## Calculated longitudinal speed of sound, Poisson's ratio, shear modulus and transverse speed of sound of crystals that contain zinc

Listed below are 6 crystals that contain zinc together with their longitudinal speed of sound, Poisson's ratio, shear modulus and transverse speed of sound, as calculated with MACE-MPA-0 in MACE 0.3.16.

```
crystal,longitudinal speed of sound (km/s),Poisson's ratio,shear modulus (GPa),transverse speed of sound (km/s)
Zn4TeSe2O (P-42m),3.976,0.3576,19.3,1.9
TiZnO3 (C2/m),6.090,0.3349,41.0,3.0
Zn6Cd6Te2SeS9 (P31m),4.060,0.3337,19.2,2.0
Mg5ZnSe6 (C2/m),5.077,0.2448,38.7,3.0
MgZn2CdTe4 (P-4m2),3.466,0.3289,15.1,1.8
Zn3CuO4 (Amm2),5.402,0.3847,29.8,2.3
```

There is a general tendency for the shear modulus to be higher where the transverse speed of sound is higher. A counterexample is provided by Zn6Cd6Te2SeS9 and Zn4TeSe2O. With a transverse speed of sound of 2.0 km/s, Zn6Cd6Te2SeS9 lies above Zn4TeSe2O at 1.9 km/s, but its shear modulus, at 19.2 GPa, is lower than the 19.3 GPa found for Zn4TeSe2O.